**Computed volume per atom and density of crystals that contain niobium**

The values in the table were obtained from MACE-MPA-0 calculations in MACE and cover the volume per atom and density of 12 crystals that contain niobium. The mean atomic mass was derived from the formula of each crystal rather than calculated.

| crystal | structure | volume per atom (Å³) | density (g/cm³) | mean atomic mass (u) |
|---|---|---|---|---|
| ScNb3Al12 | P4mm | 15.98 | 4.20 | 40 |
| Li3NbCu4O8 | C2/m | 10.08 | 5.11 | 31 |
| Na3Ta2NbO9 | P-3m1 | 12.72 | 5.81 | 45 |
| Ti5NbN6 | P-3m1 | 9.75 | 5.91 | 35 |
| Sr2HfNbO6 | P4/m | 13.77 | 6.54 | 54 |
| KLaHfNbO6 | F-43m | 13.68 | 6.62 | 55 |
| NbS | WC type | 15.49 | 6.70 | 62 |
| TaNb3P4 | C2/m | 16.32 | 7.42 | 73 |
| ZrNb2MoN4 | Cm | 11.14 | 8.00 | 54 |
| TaNb3C3 | R3m | 12.53 | 9.39 | 71 |
| TaNbAsP | Pc | 16.50 | 9.55 | 95 |
| Ta3Nb3Ga2 | Pmm2 | 17.14 | 11.64 | 120 |

Across the table, the mean atomic mass was generally higher for crystals whose volume per atom was larger. Comparing ScNb3Al12 with TaNb3C3 went against the tendency: the volume per atom of ScNb3Al12 was larger (15.98 Å³ against 12.53 Å³), yet its mean atomic mass was lower (40 u against 71 u). Ta3Nb3Ga2 gave the largest volume per atom of all the crystals listed (17.14 Å³), and Ti5NbN6 gave the smallest volume per atom (9.75 Å³).